## Computed maximum zone-centre phonon frequency without LO shift and c-axis thermal expansion coefficient at 300 K for crystals with the wurtzite structure

Using r2SCAN in VASP 6.6.1, we calculated the maximum zone-centre phonon frequency without LO shift and c-axis thermal expansion coefficient at 300 K of 8 crystals with the wurtzite structure, and the results are listed below.

| crystal | max. phonon at Γ, no LO shift (cm⁻¹) | c-axis thermal expansion coefficient at 300 K (×10⁻⁶/K) |
|---|---|---|
| SiC | 847 | 2.39 |
| AlN | 742 | 2.46 |
| GaN | 696 | 3.50 |
| AlAs | 367 | 4.09 |
| InP | 332 | 4.60 |
| GaP | 375 | 5.12 |
| InAs | 212 | 5.48 |
| GaSb | 225 | 7.16 |

Crystals with a higher maximum zone-centre phonon frequency without LO shift tend to have a smaller c-axis thermal expansion coefficient at 300 K, though there are exceptions. Exceptions exist. Take GaP: its maximum zone-centre phonon frequency without LO shift, 375 cm⁻¹, is higher than that of AlAs, 367 cm⁻¹. Yet its c-axis thermal expansion coefficient at 300 K, 5.12 ×10⁻⁶/K, is larger than that of AlAs, 4.09 ×10⁻⁶/K.